We calculated the distance to the site's neighbours and change in volume per atom for 15 point defects in crystals that contain aluminium with PBEsol in VASP. The results are given in the table.

| crystal | crystal structure | defect | mean distance to neighbours (Å) | change in volume (%) |
|---|---|---|---|---|
| Ti5Al2C3 | R-3m | 16.7% In | 2.99 | 1.11 |
| Al2InSb2As | P3m1 | Sn-doped, cell of 24 atoms | 2.66 | 0.12 |
| AlGa2Sb3 | Cm | 25% Si | 2.64 | 0.43 |
| AlGaInSb3 | Pmm2 | Se-doped, cell of 24 atoms | 2.59 | −0.87 |
| Al2GaInAs3P | Amm2 | Hg-doped, cell of 32 atoms | 2.58 | 0.98 |
| Al2CoRu | I4/mmm | 12.5% Pt | 2.57 | 0.40 |
| AlGa2InSb4 | Pmm2 | Ge-doped, cell of 32 atoms | 2.53 | −1.43 |
| Al8BiAs7 | Pmm2 | Si-doped, cell of 32 atoms | 2.45 | −0.35 |
| Al2AsP | P-4m2 | S-doped, cell of 32 atoms | 2.44 | −1.26 |
| GaAlP2 | R3m | Ge-doped, −2.4% biaxial strain in the (0001) plane, cell of 32 atoms | 2.41 | 0.89 |
| Al2Ga3SbAs4 | R3m | P-doped, cell of 30 atoms | 2.40 | −0.79 |
| Al5GaN6 | P3m1 | Si-doped, cell of 48 atoms | 2.21 | 3.28 |
| InAlN2 | R3m | Zn-doped, cell of 28 atoms | 2.01 | −2.26 |
| Al2PN | R3m | 7.14% Si | 1.81 | −1.21 |
| AlBN2 | P3m1 | 12.5% C, −1% biaxial strain in the (0001) plane | 1.78 | 1.05 |

We found no clear connection between distance to the site's neighbours and change in volume per atom among these crystals. Nearly equal distances to the site's neighbours did not mean similar changes in volume per atom: Al2PN with 7.14% Si and AlBN2 with 12.5% C, at 1.81 Å and 1.78 Å, had changes in volume per atom of −1.21 % and 1.05 %. Of all entries, Si-doped Al5GaN6 had the largest change in volume per atom (3.28 %) and Zn-doped InAlN2 the smallest change in volume per atom (−2.26 %).